For 15 crystals of three elements, we calculate the effective electron mass and minimum direct gap with PBE, running the calculations in Quantum ESPRESSO 7.5, and collect the results in the table below. One column, the mean atomic mass, stands apart: the formula determines it, not the calculations.

| crystal | structure | electron mass (mₑ) | minimum direct gap (eV) | mean atomic mass (u) |
|---|---|---|---|---|
| ZnHgS2 | P6_3mc | 0.059 | 0.4 | 82.52 |
| BaZrO3 | cubic perovskite | 0.511 | 3.4 | 55.31 |
| LaSbO4 | Cmc2_1 | 0.523 | 2.4 | 54.11 |
| Mg3PbS4 | R3m | 0.810 | 1.8 | 51.04 |
| BaSrF4 | P4/mmm | 0.542 | 6.6 | 50.16 |
| LiZnAs | half-Heusler | 0.044 | 0.5 | 49.08 |
| SrZrO3 | cubic perovskite | 0.509 | 3.6 | 45.37 |
| YGa3N4 | Pc | 0.214 | 1.7 | 44.26 |
| SiSn3O8 | Cmmm | 0.200 | 1.0 | 42.68 |
| KIO4 | F-43m | 0.611 | 2.0 | 38.33 |
| SiGe3O8 | Immm | 0.264 | 1.9 | 31.16 |
| Mg4Zn3O7 | Imm2 | 0.276 | 2.3 | 28.95 |
| Na7AgO4 | R-3m | 0.443 | 1.0 | 27.73 |
| CaAlF5 | C2/c | 0.571 | 7.1 | 23.15 |
| B4P3N | P-43m | 0.469 | 0.6 | 18.77 |

Crystals with a larger minimum direct gap mostly have a larger effective electron mass as well. Compare SrZrO3 with Mg3PbS4. The minimum direct gap is larger for SrZrO3, 3.6 eV against 1.8 eV, and still the effective electron mass of SrZrO3 is smaller: 0.509 mₑ against 0.810 mₑ.

BaZrO3 likewise defies the tendency when set against KIO4. Its minimum direct gap reaches 3.4 eV, while KIO4 stops at 2.0 eV. Yet the effective electron mass of BaZrO3, 0.511 mₑ, is smaller than that of KIO4, 0.611 mₑ. No crystal here has a minimum direct gap above that of CaAlF5, 7.1 eV, and none falls below that of ZnHgS2, 0.4 eV.